For 6 films with (11-20) faces we collect here the maximum atomic spin moment and surface energy, obtained from calculations with LDA in GPAW.

<table>
<tr><th>crystal</th><th>crystal structure</th><th>film</th><th>max. spin moment of an atom (μB)</th><th>surface energy (J/m²)</th></tr>
<tr><td>MnCdTe2(11-20)</td><td>P-3m1</td><td>4.1 Å</td><td>4.1</td><td>0.26</td></tr>
<tr><td>CrAgTeSe(11-20)</td><td>R3m</td><td>7.5 Å</td><td>2.8</td><td>0.59</td></tr>
<tr><td>CoAg(11-20)</td><td>WC type</td><td>9.2 Å</td><td>1.7</td><td>1.37</td></tr>
<tr><td>CaMn2AsP(11-20)</td><td>P3m1</td><td>7.5 Å</td><td>2.6</td><td>1.43</td></tr>
<tr><td>Co2Pd(11-20)</td><td>CdI2 type</td><td>5.1 Å</td><td>1.9</td><td>2.47</td></tr>
<tr><td>CoIrRu(11-20)</td><td>P3m1</td><td>6.6 Å</td><td>1.3</td><td>3.29</td></tr>
</table>

As a rule, crystals with a larger maximum atomic spin moment tend to have a lower surface energy, though the tendency is not strict. Compare CaMn2AsP(11-20) with CoAg(11-20). Although CaMn2AsP(11-20) has the larger maximum atomic spin moment (2.6 μB versus 1.7 μB), its surface energy of 1.43 J/m² is higher than that of CoAg(11-20), which is 1.37 J/m². In this set, no crystal exceeds MnCdTe2(11-20) in maximum atomic spin moment (4.1 μB), and none falls below CoIrRu(11-20) (1.3 μB).